For 12 films that contain germanium, I computed the mean nearest-neighbour distance, work function and density of states near the Fermi level with GPAW at the PBEsol level, and the results are collected in the following table.

| crystal | crystal structure | film | mean nearest-neighbour distance (Å) | work function (eV) | DOS within 0.2 eV of the Fermi level (states/eV per atom) |
|---|---|---|---|---|---|
| Si4GeC(010) | Imm2 | 7.3 Å | 2.1422 | 4.81 | 0.2 |
| Si2GeC(10-10) | P6_3mc | 8.8 Å | 2.0232 | 5.05 | 0.4 |
| NiPdGe2(010) | Pmn2_1 | 16.7 Å | 2.4062 | 4.67 | 0.4 |
| PdPtSiGe(100) | Pmn2_1 | 8.9 Å | 2.4144 | 4.81 | 0.4 |
| ZrGeSb(101) | P4/nmm | 6.9 Å | 2.7721 | 4.61 | 0.4 |
| HfTa2Si4Ge2(001) | – | 13 Å, Si at the surface | 2.6101 | 4.31 | 0.5 |
| Si3GeC2(100) | Imm2 | 4.8 Å | 1.9464 | 5.20 | 0.5 |
| Mn2SiGe(100) | P2_1 | 9.1 Å | 2.3534 | 4.36 | 0.6 |
| Ta2W5Si5Ge3(100) | – | 8 Å, Ta at the surface | 2.5894 | 4.44 | 0.7 |
| Hf2Ge(101) | I4/mcm | 6.2 Å | 2.7313 | 3.53 | 0.9 |
| Co2Ge(010) | Pnma | 3.8 Å | 2.4205 | 4.63 | 0.9 |
| Co3Ge2(11-20) | P-6m2 | 7.7 Å | 2.3312 | 4.92 | 1.1 |

Where one crystal has a larger work function than another, its mean nearest-neighbour distance is in most cases smaller. Co2Ge(010) does not fit this tendency: its work function is larger than that of Mn2SiGe(100) (4.63 eV against 4.36 eV), yet its mean nearest-neighbour distance is larger (2.4205 Å against 2.3534 Å). ZrGeSb(101) and HfTa2Si4Ge2(001) form another exception. In my results the work function of ZrGeSb(101) is 4.61 eV and that of HfTa2Si4Ge2(001) is 4.31 eV, making it the larger work function of the two. The mean nearest-neighbour distance of ZrGeSb(101), however, is 2.7721 Å, which is larger than the 2.6101 Å found for HfTa2Si4Ge2(001). At 2.7721 Å, the mean nearest-neighbour distance of ZrGeSb(101) is the largest in the set. The smallest mean nearest-neighbour distance belongs to Si3GeC2(100), with 1.9464 Å.